The table below lists band gap and effective electron mass for 7 crystals that contain tin. All values were calculated with SCAN in VASP.

| crystal | structure | band gap (eV) | electron mass (mₑ) |
|---|---|---|---|
| Ba2ZrSnO6 | Fm-3m | 4.735 | 0.454 |
| SiGeSn2O8 | Immm | 2.189 | 0.252 |
| Si5Sn | I-4m2 | 0.473 | 0.291 |
| GeSn2N4 | P2_1/m | 0.847 | 0.140 |
| MgAl2SnO6 | R32 | 2.208 | 0.358 |
| Sr2ZrSnO6 | I4/m | 4.791 | 0.530 |
| SnSiO4 | Cc | 3.623 | 0.512 |

Crystals with a larger effective electron mass mostly have a larger band gap as well. It is a tendency, not a strict rule. Compare Si5Sn with SiGeSn2O8. Si5Sn has the larger effective electron mass of the two, 0.291 mₑ against 0.252 mₑ. Its band gap is still smaller, 0.473 eV against 2.189 eV. The largest band gap belongs to Sr2ZrSnO6, with 4.791 eV. The smallest belongs to Si5Sn, with 0.473 eV.